Using VASP 6.6.1 with PBEsol, density of states near the Fermi level and mean nearest-neighbour distance were calculated for 14 films with (010) faces. The table gives the results.

| crystal | crystal structure | film | DOS within 0.2 eV of the Fermi level (states/eV per atom) | mean nearest-neighbour distance (Å) |
|---|---|---|---|---|
| AuSe(010) | C2/m | 3.8 Å | 0.216 | 2.4203 |
| AgAu(010) | Pmmn | 12.1 Å | 0.321 | 2.8423 |
| Pd3P(010) | Pnma | 11.1 Å | 0.352 | 2.3060 |
| Ni2PdRuSi4(010) | – | 12 Å, Ru at the surface | 0.388 | 2.2961 |
| YZrPt2(010) | Amm2 | 7.0 Å | 0.500 | 2.7184 |
| RhWS2O2(010) | Cmmm | 12.0 Å | 0.655 | 2.1094 |
| CoNiB2(010) | Amm2 | 5.8 Å | 0.662 | 1.9029 |
| Li2CuO2(010) | Immm | 3.7 Å | 0.694 | 1.8827 |
| YNi(010) | Pnma | 8.1 Å | 0.746 | 2.5447 |
| TaIrSi(010) | Pnma | 3.8 Å | 0.797 | 2.5061 |
| TiSi(010) | – | 8 Å, Ti at the surface | 0.845 | 2.6168 |
| AgS(010) | C2/c | 6.4 Å | 0.909 | 2.4615 |
| Ni3Te2(010) | P2_1/m | 7.5 Å | 0.991 | 2.4255 |
| Na3N2O4(010) | – | 8 Å, N at the surface | 1.037 | 1.6113 |

Of all entries, Na3N2O4(010) has the highest density of states near the Fermi level (1.037 states/eV per atom) and AuSe(010) the lowest (0.216 states/eV per atom). Here the density of states near the Fermi level gives no useful hint about the mean nearest-neighbour distance.